We take 8 crystals that contain nickel and compare their density and mean nearest-neighbour distance, calculated with PBEsol using VASP.

<table>
<tr><th>crystal</th><th>structure</th><th>density (g/cm³)</th><th>mean nearest-neighbour distance (Å)</th></tr>
<tr><td>Ni3S4</td><td>Fd-3m</td><td>5.01</td><td>2.180</td></tr>
<tr><td>ScNi2Ge2</td><td>I4/mmm</td><td>6.97</td><td>2.440</td></tr>
<tr><td>CoNi3Si2</td><td>P2_1/m</td><td>7.64</td><td>2.290</td></tr>
<tr><td>Nb8Ni2SiSn</td><td>P422</td><td>8.48</td><td>2.550</td></tr>
<tr><td>Ni5AgSn2</td><td>Amm2</td><td>9.95</td><td>2.569</td></tr>
<tr><td>LuNi5</td><td>P6/mmm</td><td>10.17</td><td>2.443</td></tr>
<tr><td>NiRu2</td><td>P-62m</td><td>11.60</td><td>2.565</td></tr>
<tr><td>Co3NiPtRu5</td><td>P4mm</td><td>12.65</td><td>2.541</td></tr>
</table>

The density spans from Ni3S4, at 5.01 g/cm³, to Co3NiPtRu5, at 12.65 g/cm³. On the whole, the crystals with a larger mean nearest-neighbour distance are also the ones with a higher density. Take Ni5AgSn2 and Co3NiPtRu5: the mean nearest-neighbour distance is larger for Ni5AgSn2 (2.569 Å against 2.541 Å), but the density is lower (9.95 g/cm³ against 12.65 g/cm³).